Calculated formation energy and density for crystals of space group R3m

Here we collect 16 crystals of space group R3m and list their formation energy and density. All values were calculated with PBE, using Quantum ESPRESSO 7.5.

| crystal | formation energy (eV/atom) | density (g/cm³) |
|---|---|---|
| Al3CoN | -0.1073 | 3.91 |
| Ge4SeS7 | -0.1686 | 3.99 |
| Ca2TiSnO6 | -2.5510 | 4.46 |
| NaAuBrCl | -0.8383 | 4.56 |
| AlIn4As3P2 | -0.2694 | 4.75 |
| Zn2Cd2Te3Se | -0.4881 | 5.43 |
| Cd5Hg3Se4S4 | -0.4488 | 5.90 |
| MgSnBi2 | 0.0103 | 6.06 |
| GeSn4Te4Se | -0.2694 | 6.07 |
| GaInN2 | -0.1018 | 6.34 |
| SiGePbC | 0.5826 | 6.46 |
| Hg2PBr | -0.1323 | 6.70 |
| NbVCN | -0.7784 | 7.01 |
| Tl3SbTe3 | -0.2205 | 7.04 |
| ZrWMoC2 | -0.1964 | 10.15 |
| Hf2NiPtSn2 | -0.7852 | 11.43 |

Of all the crystals listed, SiGePbC has the highest formation energy (0.5826 eV/atom) and Ca2TiSnO6 the lowest (-2.5510 eV/atom). For this set of crystals, density and formation energy appear to be unrelated. The 4 crystals that contain tin have a mean formation energy of -0.8988 eV/atom. For the others the mean is -0.2639 eV/atom.

The volumes here come from PBE, which usually gives values slightly larger than measured. The densities are correspondingly slightly too low.